Table of density, longitudinal speed of sound and bulk modulus for crystals that contain cadmium

For 17 crystals that contain cadmium, the table gives the density, longitudinal speed of sound and bulk modulus as calculated with PET-OMat-S+D3(BJ) in UPET 0.3.1.

| crystal | structure | density (g/cm³) | longitudinal speed of sound (km/s) | bulk modulus (GPa) |
|---|---|---|---|---|
| MgCdGe2P4 | I-4 | 3.84 | 5.5 | 70.6 |
| Cd2GeSnP4 | Aem2 | 4.71 | 4.7 | 64.0 |
| ScCd2CuS4 | I-42m | 4.23 | 4.5 | 67.7 |
| Cd2Sn2AsP3 | C2 | 5.04 | 4.4 | 59.1 |
| BeCd5SeS5 | Cm | 4.77 | 4.2 | 60.0 |
| MgCd4TeS4 | I-4m2 | 4.62 | 4.0 | 54.1 |
| ZnCd3Se3S | Amm2 | 5.32 | 3.8 | 53.4 |
| Zn3CdTe2SeS | P3m1 | 5.38 | 3.7 | 50.7 |
| Zn3Cd3Te4S2 | Pm | 5.46 | 3.6 | 47.9 |
| Cd4SnS6 | Cc | 4.71 | 3.6 | 37.1 |
| Mg5Cd6HgTe6S6 | P31m | 4.69 | 3.6 | 44.0 |
| Cd4HgSe5 | Imm2 | 6.01 | 3.3 | 49.2 |
| MgZnCd3Te5 | R3m | 5.36 | 3.3 | 40.2 |
| CdTe | wurtzite | 5.74 | 3.1 | 40.6 |
| Cd2HgTe2S | Imm2 | 6.26 | 3.1 | 44.5 |
| CdHg4Te5 | I-4m2 | 7.35 | 2.8 | 40.7 |
| Cd3PbSe4 | Cm | 6.21 | 2.7 | 31.6 |

On the whole, the bulk modulus is higher where the longitudinal speed of sound is higher. Against this tendency, Cd4SnS6 has a higher longitudinal speed of sound than Cd2HgTe2S (3.6 km/s against 3.1 km/s) and still a lower bulk modulus (37.1 GPa against 44.5 GPa). For the bulk modulus, the extremes are MgCdGe2P4 at 70.6 GPa and Cd3PbSe4 at 31.6 GPa.